## Results for single layers: maximum atomic spin moment, mean nearest-neighbour distance and band gap

This entry gives the calculated maximum atomic spin moment, mean nearest-neighbour distance and band gap for 10 single layers, obtained with PBE in GPAW.

| crystal | max. spin moment of an atom (μB) | mean nearest-neighbour distance (Å) | band gap (eV) |
|---|---|---|---|
| NiI2 | 1.288 | 2.75 | 0.415 |
| Cr2I3Br3 | 2.816 | 2.61 | 1.337 |
| ReW2Se3S3 | 0.484 | 2.44 | 0.000 |
| Cr2Br3Cl3 | 2.752 | 2.42 | 1.605 |
| CrSnTe3 | 2.864 | 2.78 | 0.310 |
| VW2Se3S3 | 0.531 | 2.43 | 0.000 |
| CrMoGe2Se6 | 2.864 | 2.45 | 0.180 |
| VSbTe4 | 1.279 | 2.77 | 0.000 |
| V2Se3S | 0.808 | 2.44 | 0.000 |
| CrSeS | 2.287 | 2.39 | 0.000 |

Compare Cr2I3Br3 and CrSnTe3. Their maximum atomic spin moments almost agree, 2.816 μB against 2.864 μB, but their band gaps differ clearly, 1.337 eV against 0.310 eV. Crystals with a larger maximum atomic spin moment tend to have a larger band gap as well, though not in every case.

One exception involves CrSnTe3 and Cr2Br3Cl3. The maximum atomic spin moment of CrSnTe3 (2.864 μB) exceeds that of Cr2Br3Cl3 (2.752 μB), while its band gap (0.310 eV) is smaller than that of Cr2Br3Cl3 (1.605 eV). The 5 crystals that contain selenium have a mean band gap of 0.036 eV, the others a mean of 0.733 eV.